For 13 crystals of three elements I calculated the effective hole mass, mean nearest-neighbour distance and formation energy with PW91, using GPAW 26.7.0. The results are in the table. I took the mean atomic mass directly from the formula, as it did not come out of the calculations.

```
crystal,hole mass (mₑ),mean nearest-neighbour distance (Å),formation energy (eV/atom),mean atomic mass (u)
KTaO3 (R-3),2.3,2.092,-2.6885,53.61
TiSiO4 (Cmmm),1.9,1.843,-2.7727,23.32
HfSnO4 (Cmmm),1.8,2.090,-2.5888,60.20
Na4H3F (Pm-3m),1.5,2.388,-0.8424,14.25
Ba2SrO3 (P-3m1),1.3,2.713,-2.5874,68.38
Mg3AsP (Cmme),0.5,2.622,-0.5214,35.76
BaMgS2 (R-3m),0.5,2.840,-1.6814,56.44
HfSiC2 (P6_3mc),0.4,1.961,-0.0823,57.65
Zr3HfS8 (P-4m2),0.4,2.547,-1.3817,59.05
MgSnN2 (I-42d),0.4,2.094,-0.3590,42.76
Al2AsP (R3m),0.3,2.409,-0.5978,39.96
GaAlP2 (P-4m2),0.3,2.386,-0.5508,39.66
Ga3As2P (I-4m2),0.1,2.453,-0.3660,65.00
```

Crystals with a higher formation energy mostly had a smaller effective hole mass. Mg3AsP and Zr3HfS8 did not fit this. The formation energy of Mg3AsP was higher (-0.5214 eV/atom against -1.3817 eV/atom), but its effective hole mass was larger, 0.5 mₑ against 0.4 mₑ. Of all the crystals in the table, KTaO3 came out with the largest effective hole mass, 2.3 mₑ, while Ga3As2P came out with the smallest effective hole mass, 0.1 mₑ. For the 4 crystals that contain oxygen, the effective hole mass averaged 1.8 mₑ, compared with 0.5 mₑ for the remaining ones.